This table contains the Young's modulus, Debye temperature and volume per atom of 11 crystals of three elements. All values were obtained from calculations with MACE-MPA-0 in MACE.

```
crystal,structure,Young's modulus (GPa),elastic Debye temperature (K),volume per atom (Å³)
TiSiO4,Cmmm,382.3,953.4,9.3
TiCo2Ni,P4/mmm,292.2,554.7,11.8
Al2CoCu,P4/mmm,184.9,497.2,12.3
AlNi3C,Pm-3m,179.8,481.1,10.7
Ti3NbCo8,R3m,179.9,421.3,12.6
KMnF3,cubic perovskite,77.0,406.0,15.6
CaZn6O7,Imm2,91.2,370.2,13.1
HfTaSi2,R-3m,171.6,334.8,17.7
Zr6ZnSb2,P-62m,128.5,311.8,21.8
InNi3Bi,P-6m2,103.1,258.4,16.8
MgHgS2,P-4m2,46.5,217.1,25.1
```

The Debye temperature and the volume per atom tend to move in opposite directions: crystals with a higher Debye temperature mostly show a smaller volume per atom. The tendency does not hold for TiCo2Ni and AlNi3C. The Debye temperature is 554.7 K for TiCo2Ni and 481.1 K for AlNi3C, but the volume per atom of TiCo2Ni, 11.8 Å³, is larger than the 10.7 Å³ of AlNi3C. Among these crystals, the volume per atom is largest for MgHgS2 (25.1 Å³) and smallest for TiSiO4 (9.3 Å³).